17 crystals that contain aluminium. Columns: minimum direct gaps. Values calculated with PBE0@PBE, run in GPAW 26.7.0. Structures relaxed beforehand with PBE. Note on mean atomic mass: derived from the formula only.

| crystal | mean atomic mass (u) | minimum direct gap (eV) |
|---|---|---|
| Al3Ga3P5N (Cm) | 38.25 | 1.406 |
| AlGaSbAs (R3m) | 73.35 | 1.446 |
| AlGaSe3 (C2/m) | 66.72 | 1.561 |
| AlInAs2 (P-4m2) | 72.91 | 1.781 |
| AlGa3In4N8 (P-4) | 50.47 | 2.019 |
| AlGaIn2S6 (R3) | 51.87 | 2.369 |
| AlGa2As2P (Imm2) | 57.87 | 2.433 |
| Al5GaAs3P3 (Cm) | 43.53 | 2.906 |
| Al2HgS4 (spinel) | 54.68 | 2.962 |
| Al2SeS (Pmn2_1) | 41.25 | 3.118 |
| Al3InO6 (Cm) | 29.18 | 4.990 |
| ZnAl4CdO8 (F-43m) | 29.55 | 5.491 |
| Ca4Al6SO12 (I-43m) | 23.75 | 5.534 |
| LaAlO3 (R-3c) | 42.78 | 6.761 |
| LaYAl2O6 (Imm2) | 37.78 | 6.806 |
| LaYAlGaO6 (R3) | 42.05 | 6.988 |
| Al2O3 (C2/m) | 20.39 | 7.171 |

The largest minimum direct gap belongs to Al2O3 (7.171 eV) and the smallest to Al3Ga3P5N (1.406 eV). Crystals with a larger minimum direct gap mostly have a lower mean atomic mass. Counterexample: minimum direct gap of Al2HgS4 is larger than that of Al3Ga3P5N (2.962 eV, 1.406 eV), yet the mean atomic mass of Al2HgS4 is higher (54.68 u, 38.25 u). Averaged over the 7 crystals that contain oxygen, the minimum direct gap is 6.249 eV. Over the rest it is 2.200 eV.